We calculated the electron affinity, surface energy and minimum direct gap of 10 films with (11-20) faces with PBEsol. The calculations used the unnamed code. The table gives the results.

```
crystal,crystal structure,film,electron affinity (eV),surface energy (J/m²),minimum direct gap (eV)
AlGa4P5(11-20),R3m,5.8 Å,5.1,1.0,0.502
MgGeN2(11-20),P3m1,12.8 Å,4.0,1.1,0.685
GaIn4Sb5(11-20),R3m,9.1 Å,3.9,0.4,0.820
SnPb3O6(11-20),R-3,5.9 Å,3.9,0.5,1.153
CsCd4As3(11-20),R-3m,9.0 Å,3.8,0.4,0.201
Ga2In3As3P2(11-20),R3m,4.1 Å,3.7,0.5,1.808
Zn2CdSe2S(11-20),P3m1,4.0 Å,3.6,0.3,2.275
CaZnO2(11-20),R-3m,4.8 Å,3.0,1.5,1.177
LiAlO2(11-20),R-3m,14.0 Å,2.2,2.2,3.633
Ca2BrCl3(11-20),P-6m2,11.8 Å,2.1,0.1,4.167
```

A trend links the two properties. When the minimum direct gap is larger, the electron affinity is usually smaller. MgGeN2(11-20) and CsCd4As3(11-20) go against this trend. The minimum direct gap of MgGeN2(11-20) is larger (0.685 eV against 0.201 eV). Yet its electron affinity is larger: 4.0 eV against 3.8 eV. Ca2BrCl3(11-20) has the largest minimum direct gap, 4.167 eV. CsCd4As3(11-20) has the smallest minimum direct gap, 0.201 eV.